### Mean nearest-neighbour distance and band gap for a set of crystals that contain gallium

We report the mean nearest-neighbour distance and band gap of 16 crystals that contain gallium, calculated at the LDA level with Quantum ESPRESSO 7.5. No calculation enters the mean atomic mass, which is fixed by the formula.

| crystal | mean nearest-neighbour distance (Å) | mean atomic mass (u) | band gap (eV) |
|---|---|---|---|
| Ga3Te (Fm-3m) | 2.99 | 84 | 0.0 |
| GaInSb2 (Pmn2_1) | 2.66 | 107 | 0.0 |
| GaNiPd2 (Pmm2) | 2.58 | 85 | 0.0 |
| Al3Ga3Sb5P (P3m1) | 2.55 | 77 | 0.0 |
| GaCo (CsCl type) | 2.43 | 64 | 0.0 |
| Ga2InP3 (I-4m2) | 2.37 | 58 | 1.2 |
| Ga2AsP (I-42d) | 2.36 | 61 | 1.2 |
| GaInCo4 (P-6m2) | 2.36 | 70 | 0.0 |
| Ga2HgS4 (I-4) | 2.30 | 67 | 1.6 |
| ScGaInN3 (C2/m) | 2.13 | 45 | 1.5 |
| SrGaGeH (P3m1) | 2.09 | 58 | 0.3 |
| La2ScGaO6 (R-3) | 2.05 | 49 | 4.5 |
| GaBiO3 (R3c) | 2.00 | 65 | 3.0 |
| YAlGaN3 (Cm) | 1.95 | 38 | 2.2 |
| GaN (wurtzite) | 1.93 | 42 | 2.1 |
| GaBPN (P-6m2) | 1.83 | 31 | 0.7 |

Crystals with a larger band gap tend to have a smaller mean nearest-neighbour distance. This does not hold for Ga2HgS4 and GaBPN: Ga2HgS4 has the larger band gap (1.6 eV against 0.7 eV), but its mean nearest-neighbour distance is larger (2.30 Å against 1.83 Å).

As is common for LDA, the calculated band gaps are usually smaller than measured ones.